Aluminium vacancies in crystals that contain nitrogen, defect formation energy and maximum shift of a host atom

Table of defect formation energy and maximum shift of a host atom for 16 aluminium vacancies in crystals that contain nitrogen. The calculations were done in UPET with PET-OMat-S.

| crystal | crystal structure | defect | defect formation energy (eV) | max. shift of a host atom (Å) |
|---|---|---|---|---|
| Sc2AlN3 | P-3m1 | Al vacancy, cell of 47 atoms | 7.691 | 0.12 |
| Zr2AlN | P6_3/mmc | Al vacancy, cell of 31 atoms | 2.570 | 0.06 |
| Al3PN2 | P3m1 | Al vacancy (site 6 of 6), cell of 35 atoms | 0.709 | 0.42 |
| Al2GaN3 | P3m1 | Al vacancy (site 2 of 4), cell of 47 atoms | 8.591 | 0.22 |
| Al2InN3 | P3m1 | Al vacancy (site 3 of 4), cell of 47 atoms | 8.666 | 0.30 |
| AlGa2As2N | Pm | Al vacancy (next to 4 As), cell of 23 atoms | 2.497 | 0.37 |
| Al4Ga2PN5 | P3m1 | Al vacancy (site 3 of 4), cell of 35 atoms | 6.990 | 0.56 |
| Al5GaIn2N8 | P3m1 | Al vacancy (site 5 of 5), cell of 47 atoms | 8.471 | 0.38 |
| AlGaAsN | P3m1 | Al vacancy, cell of 35 atoms | 0.866 | 0.54 |
| AlGaIn2N4 | I-4 | Al vacancy, cell of 31 atoms | 9.179 | 0.32 |
| Sc2Al3In3N8 | Cmm2 | Al vacancy (site 2 of 2), cell of 31 atoms | 8.752 | 0.50 |
| Al5GaAs2N4 | P3m1 | Al vacancy (site 4 of 5), cell of 35 atoms | 2.718 | 0.40 |
| AlIn2PN2 | Cm | Al vacancy (next to 1 N), cell of 35 atoms | 5.223 | 0.69 |
| GaAlN2 | P3m1 | Al vacancy (site 1 of 3), cell of 47 atoms | 8.455 | 0.24 |
| Ti4Al2CN | P-3m1 | Al vacancy, cell of 31 atoms | 2.652 | 0.04 |
| Al5As2PN2 | R3m | Al vacancy (site 4 of 5), cell of 29 atoms | 2.217 | 0.39 |

Of all crystals in the table, the Al vacancy in AlIn2PN2 has the largest maximum shift of a host atom (0.69 Å) and the Al vacancy in Ti4Al2CN the smallest maximum shift of a host atom (0.04 Å). We see no clear connection between defect formation energy and maximum shift of a host atom for these crystals. A close match in defect formation energy doesn't mean a close maximum shift of a host atom. Compare the Al vacancy in Al2GaN3 (8.591 eV, 0.22 Å) with the Al vacancy in Sc2Al3In3N8 (8.752 eV, 0.50 Å). The defects are neutral, and their energies are for atoms exchanged with the pure elements.